**A table of lattice parameter b, effective electron mass and lattice parameter c for crystals of space group P2/c that contain oxygen**

Here we look at 6 crystals of space group P2/c that contain oxygen. For each of them the table gives the lattice parameter b, effective electron mass and lattice parameter c, calculated with WC in SIESTA 5.4.2.

| crystal | b (Å) | electron mass (mₑ) | c (Å) |
|---|---|---|---|
| NbAlO4 | 5.45 | 1.35 | 4.8833 |
| GeSnO4 | 5.56 | 0.16 | 5.0486 |
| NiWO4 | 5.64 | 0.85 | 4.9144 |
| LaTaO4 | 5.68 | 1.56 | 5.4610 |
| MnWO4 | 5.72 | 1.71 | 4.9910 |
| ZnWO4 | 5.72 | 1.37 | 4.9339 |

There is a tendency in the table for the lattice parameter b to be larger where the effective electron mass is larger. The tendency is not without exceptions. Compare NbAlO4 with GeSnO4: the effective electron mass of NbAlO4, 1.35 mₑ, is larger than the 0.16 mₑ of GeSnO4, and yet the lattice parameter b of NbAlO4, 5.45 Å, is smaller than that of GeSnO4, 5.56 Å. The mean lattice parameter b is 5.69 Å for the 3 crystals that contain tungsten, and 5.56 Å for those that do not.